## Calculated change in volume per atom and distance to the site's neighbours across antimony-doped crystals

The table below lists the change in volume per atom and distance to the site's neighbours of 20 antimony-doped crystals, all calculated with PBEsol in GPAW 26.7.0.

| crystal | crystal structure | defect | change in volume (%) | mean distance to neighbours (Å) |
|---|---|---|---|---|
| Si5Pb | P3m1 | Sb-doped, cell of 24 atoms | -0.9 | 2.5675 |
| GaCuTe2 | I-42d | Sb-doped, cell of 32 atoms | -0.2 | 2.5551 |
| Si6SnC | R3m | Sb-doped, cell of 32 atoms | 0.0 | 2.4590 |
| Si2Ge3Sn | Imm2 | Sb-doped, cell of 30 atoms | 0.3 | 2.6659 |
| Cd2TeSe | R3m | Sb-doped, −2.4% biaxial strain in the (0001) plane, cell of 28 atoms | 0.4 | 2.7109 |
| Si3Ge | R3m | Sb-doped, +1.5% biaxial strain in the (0001) plane, cell of 28 atoms | 0.6 | 2.5795 |
| ZnCdCu4Sn2S8 | P-42m | Sb-doped, cell of 32 atoms | 0.6 | 2.5357 |
| Si9Ge | R3m | Sb-doped, cell of 40 atoms | 0.8 | 2.5564 |
| Si4Ge3C | R3m | Sb-doped, +3% biaxial strain in the (111) plane, cell of 32 atoms | 1.0 | 2.3053 |
| BeSe | zinc blende | Sb-doped, cell of 54 atoms | 1.0 | 2.3714 |
| YAs | rock salt | Sb-doped, cell of 32 atoms | 1.3 | 2.9630 |
| RuGe | P2_13 | Sb-doped, cell of 32 atoms | 1.5 | 2.8406 |
| ZnSe2 | Pa-3 | Sb-doped, cell of 24 atoms | 1.5 | 2.6291 |
| Si4Ge3Sn5 | P3m1 | Sb-doped, cell of 36 atoms | 1.7 | 2.7482 |
| Si5Ge7 | P3m1 | Sb-doped, cell of 36 atoms | 1.8 | 2.6208 |
| WSiGe | I4mm | Sb-doped, cell of 27 atoms | 1.9 | 2.7324 |
| Si5Ge6Sn | Pmm2 | Sb-doped, cell of 24 atoms | 2.0 | 2.6882 |
| Si3Ge4Sn | P-43m | Sb-doped, cell of 32 atoms | 2.2 | 2.6627 |
| MgZnGe2O6 | R3 | Sb-doped, cell of 40 atoms | 3.2 | 2.0513 |
| SiP2 | Pa-3 | Sb-doped, cell of 24 atoms | 4.0 | 2.6024 |

No clear pattern connects change in volume per atom with distance to the site's neighbours across the table. At the top end of the change in volume per atom range sits Sb-doped SiP2 with 4.0 %, and at the bottom end sits Sb-doped Si5Pb with -0.9 %.